The table lists the volume per atom, band gap and maximum zone-centre phonon frequency without LO shift of 15 crystals that contain selenium, calculated with PBEsol in VASP 6.6.1.

| crystal | structure | volume per atom (Å³) | band gap (eV) | max. phonon at Γ, no LO shift (cm⁻¹) |
|---|---|---|---|---|
| LaCuSe2 | R-3m | 32.57 | 1.88 | 325.08 |
| OsSe2 | Pnnm | 18.27 | 0.39 | 308.84 |
| Mg2ZnHgSe4 | P4mm | 21.35 | 0.00 | 228.92 |
| Pb4Se3S | P-6m2 | 34.06 | 1.03 | 176.12 |
| Rb2PtSe2 | Immm | 28.66 | 0.90 | 219.32 |
| SrPbSe2 | R-3m | 29.35 | 1.37 | 145.76 |
| Al2SeO2 | I4/mmm | 12.26 | 0.00 | 720.23 |
| Ge2SeS | Pmm2 | 20.70 | 0.00 | 191.62 |
| Hg4TeSeS2 | Cm | 28.55 | 0.00 | 254.35 |
| Ni2SeS | P3m1 | 16.61 | 0.00 | 378.03 |
| LiInSe2 | I-42d | 25.85 | 1.60 | 348.54 |
| ZrHf2TiSe8 | P-42m | 22.48 | 0.22 | 256.85 |
| ZnPbSeS | P4/mmm | 22.41 | 0.00 | 184.74 |
| Ca2SeS | P-6m2 | 29.24 | 2.44 | 234.07 |
| ZnCd3Te3Se | R3m | 31.09 | 0.36 | 191.22 |

As a tendency, crystals with a larger band gap also showed a larger volume per atom. A counterexample was OsSe2 compared with Hg4TeSeS2. Its band gap of 0.39 eV exceeded the 0.00 eV of Hg4TeSeS2, but its volume per atom of 18.27 Å³ was smaller than the 28.55 Å³ of Hg4TeSeS2. The tendency also failed for LiInSe2 and ZnCd3Te3Se. Here LiInSe2 was the crystal with the larger band gap, 1.60 eV compared with 0.36 eV, and still its volume per atom was smaller than that of ZnCd3Te3Se: 25.85 Å³ against 31.09 Å³.

Measured band gaps are usually larger than those obtained with PBEsol.